Band gaps for a set of crystals that contain aluminium

For 17 crystals that contain aluminium, the band gaps were calculated with PBEsol0 using VASP. The values are given below. The structures used were not relaxed with the present method but had been relaxed earlier with PBEsol. No calculation is needed for the mean atomic mass, which is fixed by the formula of each crystal.

| crystal | mean atomic mass (u) | band gap (eV) |
|---|---|---|
| AlGaP2O8 (C2) | 24 | 7.604 |
| Sc2AlGaO6 (R3) | 28 | 7.264 |
| AlGaO3 (R32) | 29 | 6.587 |
| AlBN2 (P-4m2) | 16 | 5.045 |
| Sc2AlBiO6 (R3) | 42 | 4.713 |
| AlIn3O6 (R3) | 47 | 4.015 |
| AlGaP2S8 (C2) | 35 | 3.651 |
| YScAl2In2N6 (P3m1) | 42 | 3.232 |
| Al2Ga2AsP3 (Amm2) | 45 | 2.639 |
| Al4AsP3 (Amm2) | 34 | 2.620 |
| Al2GaAs3 (P3m1) | 58 | 2.556 |
| Al2GaInP4 (R3m) | 45 | 2.545 |
| AlGaP2Se8 (C2) | 66 | 2.428 |
| Al7InSb7As (Cm) | 77 | 2.358 |
| Al2SbAs (P-4m2) | 63 | 2.003 |
| Al2In6Sb7As (Cm) | 104 | 1.370 |
| Al3AsPN (P3m1) | 33 | 0.420 |

Band gap and mean atomic mass run roughly against each other: the crystals with a larger band gap mostly have a lower mean atomic mass. Exceptions exist, such as AlIn3O6 compared with Al3AsPN. The band gap of AlIn3O6 (4.015 eV) is larger than that of Al3AsPN (0.420 eV), but its mean atomic mass (47 u) is higher than 33 u. The mean band gap is 6.037 eV for the 5 crystals that contain oxygen and 2.572 eV for all others in the table. The smallest band gap is obtained for Al3AsPN (0.420 eV) and the largest band gap for AlGaP2O8 (7.604 eV). A steady decrease in band gap is seen when one element is replaced by the next one down its group: AlGaP2O8 7.604 eV, AlGaP2S8 3.651 eV, AlGaP2Se8 2.428 eV.